Listed here are 11 crystals of space group Pm with their band gap, mean nearest-neighbour distance and formation energy, calculated at the SCAN level using VASP 6.6.1. The mean atomic mass is fixed by the formula of each crystal and is therefore not a calculated result.

\begin{tabular}{lrrrr}
\hline
crystal & band gap (eV) & mean nearest-neighbour distance (Å) & formation energy (eV/atom) & mean atomic mass (u) \\
\hline
Si5Sn7 & 0.000 & 2.54 & 0.17 & 81 \\
SiGeSn3 & 0.000 & 2.60 & 0.12 & 91 \\
Ta2W2Si5Ge3 & 0.000 & 2.63 & -0.20 & 91 \\
Ni2PdRuGe4 & 0.000 & 2.39 & -0.38 & 77 \\
Mg2BeCd2HgTe6 & 1.364 & 2.68 & -0.56 & 104 \\
PdPt3Si3Ge & 0.000 & 2.41 & -0.73 & 106 \\
Zr2HfNbSi4 & 0.000 & 2.56 & -0.82 & 71 \\
Mg2BeCd2HgSe6 & 1.465 & 2.47 & -0.86 & 80 \\
Mg2BeCd2HgS6 & 2.030 & 2.35 & -1.01 & 56 \\
Pb2SeSO6 & 3.385 & 1.80 & -1.34 & 62 \\
HfWO5 & 1.840 & 1.88 & -2.82 & 63 \\
\hline
\end{tabular}

- A higher formation energy usually goes with a smaller band gap in this table.
- Compared with Zr2HfNbSi4, Mg2BeCd2HgTe6 has a higher formation energy, -0.56 eV/atom against -0.82 eV/atom. Its band gap, however, is larger: 1.364 eV for Mg2BeCd2HgTe6 and 0.000 eV for Zr2HfNbSi4.
- Among these crystals, the formation energy reaches its maximum of 0.17 eV/atom for Si5Sn7 and its minimum of -2.82 eV/atom for HfWO5.